**Films with (110) faces: ionisation energy, band gap and electron affinity**

Below are the ionisation energy, band gap and electron affinity of 12 films with (110) faces. The values are results of HISS calculations carried out with the unnamed code. The calculations used crystal structures relaxed with HSE06.

<table>
<tr><th>crystal</th><th>crystal structure</th><th>film</th><th>ionisation energy (eV)</th><th>band gap (eV)</th><th>electron affinity (eV)</th></tr>
<tr><td>SrGeF6(110)</td><td>Fm-3m</td><td>11.9 Å</td><td>10.7</td><td>8.19</td><td>2.500</td></tr>
<tr><td>ZnMoO4(110)</td><td>P2/c</td><td>10.8 Å</td><td>9.9</td><td>4.57</td><td>5.313</td></tr>
<tr><td>TiO2(110)</td><td>Pbcn</td><td>3.5 Å</td><td>9.4</td><td>5.73</td><td>3.708</td></tr>
<tr><td>ZrO2(110)</td><td>P2_1/c</td><td>3.6 Å</td><td>8.1</td><td>6.20</td><td>1.920</td></tr>
<tr><td>HfO2(110)</td><td>Pca2_1</td><td>3.6 Å</td><td>8.0</td><td>6.40</td><td>1.631</td></tr>
<tr><td>MgSiO3(110)</td><td>Cmcm</td><td>7.7 Å</td><td>7.7</td><td>5.42</td><td>2.288</td></tr>
<tr><td>Cu2SiS3(110)</td><td>Cmc2_1</td><td>16.3 Å</td><td>6.4</td><td>2.96</td><td>3.458</td></tr>
<tr><td>CuBSe2(110)</td><td>I-42d</td><td>5.6 Å</td><td>6.4</td><td>2.29</td><td>4.087</td></tr>
<tr><td>Sr2SnO4(110)</td><td>Cmce</td><td>5.2 Å</td><td>5.9</td><td>4.32</td><td>1.570</td></tr>
<tr><td>MoO2(110)</td><td>fluorite</td><td>8.7 Å</td><td>5.6</td><td>2.90</td><td>2.676</td></tr>
<tr><td>Ga2GeTe(110)</td><td>I-42d</td><td>16.8 Å</td><td>5.1</td><td>1.32</td><td>3.814</td></tr>
<tr><td>Sr2ZnAsP(110)</td><td>Cmc2_1</td><td>16.3 Å</td><td>3.1</td><td>1.47</td><td>1.632</td></tr>
</table>

The largest band gap in the table is that of SrGeF6(110), 8.19 eV, and the smallest is that of Ga2GeTe(110), 1.32 eV. Crystals with a higher ionisation energy mostly also have a larger band gap. This does not hold for ZnMoO4(110) and HfO2(110): ZnMoO4(110) has the higher ionisation energy of the two, 9.9 eV compared with 8.0 eV, while its band gap of 4.57 eV is smaller than the 6.40 eV of HfO2(110).